### Mean nearest-neighbour distance, formation energy and density of crystals that contain nitrogen

Here are the mean nearest-neighbour distance, formation energy and density of 9 crystals that contain nitrogen, as obtained from r2SCAN calculations with the unnamed plane-wave code.

```
crystal      structure  mean nearest-neighbour distance (Å)  formation energy (eV/atom)  density (g/cm³)
TaNbN2          Cmc2_1                               2.2224                      -1.336             11.6
Hf5Nb2N7          C2/m                               2.2136                      -1.692             12.2
Ta3WN4           P-6m2                               2.2110                      -1.048             15.3
Hf2Ti2NbC4N       Imm2                               2.2010                      -1.188              9.0
TaMo2N3          P-6m2                               2.1816                      -0.675             11.2
Al2Ga2SbN3        Amm2                               1.9898                      -0.372              4.7
Al3Ga3AsN5        P3m1                               1.9540                      -0.775              4.8
V3Ga3N8            P-6                               1.7877                      -0.630              4.4
Al2InBN4         P-42m                               1.7771                      -0.818              4.8
```

TaNbN2 has the largest mean nearest-neighbour distance in the table at 2.2224 Å, and Al2InBN4 the smallest mean nearest-neighbour distance at 1.7771 Å. There is a tendency for the mean nearest-neighbour distance to be larger where the density is higher. Ta3WN4 has a higher density than TaNbN2 (15.3 g/cm³ vs. 11.6 g/cm³), yet the mean nearest-neighbour distance of Ta3WN4 is smaller: 2.2110 Å vs. 2.2224 Å.